We calculated the minimum direct gaps of 11 crystals that contain magnesium with PBE, using VASP, and collected the results in the table below. All structures had been relaxed with PBEsol before these calculations. The mean atomic mass is set by the formula alone, not by the calculations.

```
crystal,mean atomic mass (u),minimum direct gap (eV)
MgGeO3 (C2/c),28.99,2.65
MgZnO2 (R-3m),30.42,2.96
MgZnO2 (Cm),30.42,1.97
MgZnO2 (C2/m),30.42,2.43
Mg2SnO4 (Imma),33.05,2.80
Mg3Zn2CdO6 (P3m1),34.34,0.87
Mg2ZrHfO6 (P4/mmm),41.43,1.07
MgZnCdO3 (P3m1),41.68,0.57
MgZnCdO3 (Cm),41.68,0.91
MgPbSe2 (P3m1),97.36,1.59
MgTe3 (P-42_1m),101.78,0.63
```

The mean atomic mass mostly goes down as the minimum direct gap goes up. MgPbSe2 and Mg3Zn2CdO6 go against this. MgPbSe2 has the larger minimum direct gap (1.59 eV against 0.87 eV), yet its mean atomic mass is higher (97.36 u against 34.34 u). Another exception is MgZnO2 (R-3m) compared with MgGeO3. Its minimum direct gap is larger, 2.96 eV against 2.65 eV. Its mean atomic mass, at 30.42 u, is nonetheless higher than that of MgGeO3, at 28.99 u. By minimum direct gap, MgZnO2 (R-3m) comes out on top with 2.96 eV and MgZnCdO3 (P3m1) at the bottom with 0.57 eV.